Using GPAW 26.7.0 and LDA, we obtained the Fermi velocity, density of states near the Fermi level and lattice parameter a of 12 crystals with the rock-salt structure, listed in the table that follows.

| crystal | mean Fermi velocity (×10⁵ m/s) | DOS within 0.2 eV of the Fermi level (states/eV per atom) | a (Å) |
|---|---|---|---|
| VO | 4.74 | 1.08 | 4.091 |
| CrC | 3.29 | 1.01 | 3.998 |
| CuF | 1.67 | 0.97 | 4.405 |
| NbAs | 5.50 | 0.85 | 5.175 |
| AuF | 2.75 | 0.79 | 4.874 |
| TiAs | 4.57 | 0.72 | 5.079 |
| NbP | 6.82 | 0.72 | 4.989 |
| TaO | 8.29 | 0.63 | 4.397 |
| LaS | 7.19 | 0.55 | 5.772 |
| InP | 7.84 | 0.51 | 5.410 |
| CdO | 2.50 | 0.19 | 4.631 |
| YBi | 7.69 | 0.15 | 6.172 |

The lattice parameter a and the density of states near the Fermi level largely run against each other here: a larger lattice parameter a usually comes with a lower density of states near the Fermi level. The trend does not hold for NbAs and TaO. Although the lattice parameter a of NbAs is larger (5.175 Å versus 4.397 Å), its density of states near the Fermi level (0.85 states/eV per atom) is higher than that of TaO (0.63 states/eV per atom). Averaged over the 3 crystals that contain oxygen, the lattice parameter a is 4.373 Å. For the remaining crystals it is 5.097 Å.